This brief covers 12 crystals that contain indium. For each, it gives minimum direct gap, maximum zone-centre phonon frequency without LO shift and minimum optical phonon frequency. The values come from revPBE+D3(BJ) calculations run in CP2K.

\begin{tabular}{lrrr}
\hline
crystal & minimum direct gap (eV) & max. phonon at Γ, no LO shift (cm⁻¹) & min. optical phonon at Γ (cm⁻¹) \\
\hline
In2AsP (P-4m2) & 0.2 & 304.9 & 49.8 \\
AlInSbAs (Pm) & 0.3 & 348.5 & 48.7 \\
InTe (P6\_3/mmc) & 0.4 & 212.4 & 21.0 \\
InSe (P6\_3/mmc) & 0.4 & 231.2 & 16.8 \\
GaInSe2 (P-6m2) & 0.5 & 297.5 & 19.2 \\
In2S3 (R-3c) & 0.8 & 353.1 & 56.4 \\
AlInAsP (P3m1) & 0.9 & 398.3 & 58.0 \\
InS (C2/m) & 1.4 & 298.2 & 49.5 \\
Al3In2As3P2 (Imm2) & 1.4 & 424.0 & 47.4 \\
AlGaIn2O6 (P-6m2) & 2.0 & 730.2 & 90.0 \\
AlInO3 (R32) & 2.7 & 678.7 & 141.6 \\
Al2GaInO6 (R3) & 3.3 & 697.2 & 157.2 \\
\hline
\end{tabular}

The maximum zone-centre phonon frequency without LO shift and the minimum direct gap tend to rise together. Crystals with a higher maximum zone-centre phonon frequency without LO shift mostly have a larger minimum direct gap. AlInSbAs goes against this trend. Its maximum zone-centre phonon frequency without LO shift is higher than that of GaInSe2, 348.5 cm⁻¹ against 297.5 cm⁻¹. Yet its minimum direct gap is smaller, 0.3 eV against 0.5 eV. For minimum direct gap, Al2GaInO6 leads with 3.3 eV. In2AsP comes last with 0.2 eV.